What follows is a table of 6 single layers together with their energy above the bulk, mean nearest-neighbour distance and band gap, each value calculated with PBEsol+D3(BJ) in VASP 6.6.1.

| crystal | energy above the bulk (J/m²) | mean nearest-neighbour distance (Å) | band gap (eV) |
|---|---|---|---|
| As2TeC2 | 1.1 | 2.07 | 0.000 |
| GeSeS | 0.6 | 2.46 | 0.000 |
| InSbTe2S | 0.7 | 2.81 | 0.328 |
| BiSbTe2Se | 0.8 | 2.94 | 0.841 |
| SnS2 | 0.5 | 2.56 | 1.527 |
| CdCl2 | 0.3 | 2.62 | 4.003 |

Averaged over the 3 crystals that contain tellurium, the band gap is 0.390 eV. For the rest of the table the mean is 1.843 eV. In general, a higher energy above the bulk goes along with a smaller band gap in these crystals, with some exceptions. The tendency does not hold for BiSbTe2Se and GeSeS. Here the crystal with the higher energy above the bulk is BiSbTe2Se (0.8 J/m² against 0.6 J/m²), but the band gap of BiSbTe2Se (0.841 eV) is larger than that of GeSeS (0.000 eV).